Calculated surface energy and band gap for films with (110) faces

The table below lists surface energy and band gap for 6 films with (110) faces, calculated with PBE+D3 in CP2K.

<table>
<tr><th>crystal</th><th>crystal structure</th><th>film</th><th>surface energy (J/m²)</th><th>band gap (eV)</th></tr>
<tr><td>CdO(110)</td><td>rock salt</td><td>10.0 Å</td><td>1.5</td><td>0.000</td></tr>
<tr><td>LuSe(110)</td><td>rock salt</td><td>8.0 Å</td><td>1.1</td><td>0.000</td></tr>
<tr><td>BaTe(110)</td><td>rock salt</td><td>12.5 Å</td><td>0.7</td><td>1.127</td></tr>
<tr><td>Cd2As2O7(110)</td><td>C2/m</td><td>11.1 Å</td><td>0.6</td><td>1.802</td></tr>
<tr><td>GaCuSe2(110)</td><td>I-42d</td><td>4.0 Å</td><td>0.5</td><td>1.675</td></tr>
<tr><td>ZnCl2(110)</td><td>I-42d</td><td>9.7 Å</td><td>0.3</td><td>3.550</td></tr>
</table>

Of all entries, CdO(110) has the highest surface energy (1.5 J/m²) and ZnCl2(110) the lowest (0.3 J/m²). The data indicate that a smaller band gap is usually found alongside a higher surface energy. Against the tendency, Cd2As2O7(110) shows a higher surface energy than GaCuSe2(110) (0.6 J/m² against 0.5 J/m²) together with a larger band gap (1.802 eV against 1.675 eV).